The shear modulus, Poisson's ratio and effective hole mass shown here for 8 crystals that contain oxygen are calculated values. The unnamed code was used, with HISS as the method.

```
crystal           structure  shear modulus (GPa)  Poisson's ratio  hole mass (mₑ)
SrCaGe2O6              Pmma               143.70            0.231            0.93
CaGeO3     cubic perovskite               143.85            0.236            0.91
GdYSc2O6             Pmn2_1                94.81            0.282            0.97
HfZn2SiO6                R3               119.32            0.286            3.27
TiZn2GeO6                R3               114.46            0.292            2.98
Zn2SiSnO6                R3               121.42            0.293            2.62
SiGeSn2O8             I-4m2                92.66            0.333            3.23
LuScV2O8              I-4m2                59.43            0.336            4.23
```

When the crystals are compared by Poisson's ratio, those with the higher values are mostly found to have a larger effective hole mass too. This does not hold for every pair. Zn2SiSnO6 has a higher Poisson's ratio than HfZn2SiO6 (0.293 against 0.286), but a smaller effective hole mass (2.62 mₑ against 3.27 mₑ). Of all crystals in the table, CaGeO3 has the smallest effective hole mass (0.91 mₑ) and LuScV2O8 the largest (4.23 mₑ).